## Comparing crystals of space group P-6m2 by elastic constant C11, maximum zone-centre phonon frequency without LO shift and Young's modulus

Here we look at 9 crystals of space group P-6m2. For each one, the table gives the elastic constant C11, maximum zone-centre phonon frequency without LO shift and Young's modulus as calculated with PET-MAD-S 1.6 using UPET 0.3.1.

| crystal | C11 (GPa) | max. phonon at Γ, no LO shift (cm⁻¹) | Young's modulus (GPa) |
|---|---|---|---|
| Ta2AsP | 241 | 388 | 260 |
| Nb3VC2N2 | 325 | 724 | 228 |
| Zr4AlSiN2 | 246 | 499 | 227 |
| HfAlN2F | 284 | 871 | 187 |
| KIn2TlC2 | 125 | 505 | 67 |
| Al3Cd | 118 | 309 | 57 |
| MgCuSe2 | 81 | 307 | 40 |
| BaInPt | 88 | 158 | 32 |
| Ag2SnBi | 66 | 128 | 11 |

One trend stands out: when the elastic constant C11 is higher, the Young's modulus is in most cases higher too. Exceptions do occur, such as HfAlN2F compared with Ta2AsP. With 284 GPa against 241 GPa, HfAlN2F has the higher elastic constant C11, but its Young's modulus (187 GPa) is lower than that of Ta2AsP (260 GPa). On average, the Young's modulus is 214 GPa for the 3 crystals that contain nitrogen and 78 GPa for the remaining ones.